For 7 sheets that contain tellurium the table gives minimum direct gap, ionisation energy and electron affinity, each value calculated at the vdW-DF-cx level with SIESTA. Before any of this, the structures had been relaxed with a different method, PBE+D3(BJ).

| crystal | form | minimum direct gap (eV) | ionisation energy (eV) | electron affinity (eV) |
|---|---|---|---|---|
| Sb2Te3 | 2 layers | 0.5 | 4.7 | 4.3 |
| BiSbTeSe2 | 2 layers | 0.6 | 5.4 | 4.8 |
| Bi2Te3 | 2 layers | 0.6 | 5.0 | 4.4 |
| Sc2Te3 | 3 layers | 1.0 | 5.2 | 4.9 |
| Ga2TeSe | 2 layers | 1.1 | 5.0 | 3.9 |
| Bi2Te2Se | single layer | 1.3 | 5.5 | 4.5 |
| MoTeS | 2 layers | 1.4 | 5.8 | 5.0 |

MoTeS comes out with the largest minimum direct gap in the table, 1.4 eV, while Sb2Te3 has the smallest, 0.5 eV. The minimum direct gap and the ionisation energy go the same way on the whole, in that the larger the one, the higher the other, as a rule rather than without fail. The tendency does not hold for every pair. Ga2TeSe has the larger minimum direct gap (1.1 eV against 0.6 eV for BiSbTeSe2), yet its ionisation energy of 5.0 eV is lower than that of BiSbTeSe2, at 5.4 eV.